The table lists lattice parameter a, density and band gap for 6 crystals of space group P2_13, calculated with optB88-vdW in SIESTA. The mean atomic mass follows directly from each formula and is not an output of the calculations.

```
crystal   a (Å)  density (g/cm³)  band gap (eV)  mean atomic mass (u)
HfSO     5.6961            8.142           2.76                 75.52
OsSi     4.8316           12.856           0.46                109.16
FeSi     4.4802            6.199           0.16                 41.97
PdBiTe   6.8308            9.232           0.00                147.67
PdBiSe   6.6067            9.084           0.00                131.46
SnSO     5.8642            5.493           0.00                 55.59
```

The largest lattice parameter a belongs to PdBiTe, at 6.8308 Å, and the smallest lattice parameter a to FeSi, at 4.4802 Å. A higher mean atomic mass generally goes with a larger lattice parameter a here, though not in every case. An exception: OsSi has a higher mean atomic mass than SnSO (109.16 u against 55.59 u), yet its lattice parameter a is smaller (4.8316 Å against 5.8642 Å).